For 7 crystals with the wurtzite structure, the table gives band gaps. The values come from PBE calculations run in GPAW. The calculations start from structures already relaxed with PBEsol. The mean atomic mass is not a calculated result. It follows from the formula.

| crystal | band gap (eV) | mean atomic mass (u) |
|---|---|---|
| InN | 0.00 | 64.41 |
| CuBr | 0.29 | 71.72 |
| ZnTe | 1.40 | 96.49 |
| InSb | 0.00 | 118.29 |
| MgTe | 2.37 | 75.95 |
| HgTe | 0.00 | 164.09 |
| CdTe | 0.82 | 120.00 |

The series ZnTe 1.40 eV, CdTe 0.82 eV, HgTe 0.00 eV replaces one element by the next one down its group. The band gap drops at each step. Sorting the table by mean atomic mass leaves the band gap without any clear pattern. Split by whether they contain tellurium, the crystals differ in mean band gap: 1.15 eV for those 4, 0.10 eV for the others.